Listed here are 7 crystals of space group Cm with their transverse speed of sound, Poisson's ratio and bulk modulus, calculated at the SevenNet-l3i5+D3(BJ) level using SevenNet.

```
crystal	transverse speed of sound (km/s)	Poisson's ratio	bulk modulus (GPa)
Sc2AlGaSe6	2.020	0.331	52
Al2GaInSbAs3	2.287	0.321	60
Y2HfTiO7	2.582	0.365	112
GaIn5Sb6	1.482	0.360	40
MgCd2HgSe4	1.481	0.382	48
MgZn3Se4	1.921	0.366	59
AlGaIn2Sb4	1.653	0.351	44
```

Where one crystal has a higher bulk modulus than another, its transverse speed of sound is in most cases higher too. The tendency does not hold for MgCd2HgSe4 and GaIn5Sb6. The bulk modulus is 48 GPa for MgCd2HgSe4 and 40 GPa for GaIn5Sb6, so it is higher for MgCd2HgSe4, whereas the transverse speed of sound of MgCd2HgSe4 (1.481 km/s) is lower than that of GaIn5Sb6 (1.482 km/s). At 112 GPa, the bulk modulus of Y2HfTiO7 is the highest in the set. The lowest bulk modulus belongs to GaIn5Sb6, with 40 GPa.

Calculations of this kind do not show whether all of these crystals can be made, and some of them exist only on paper.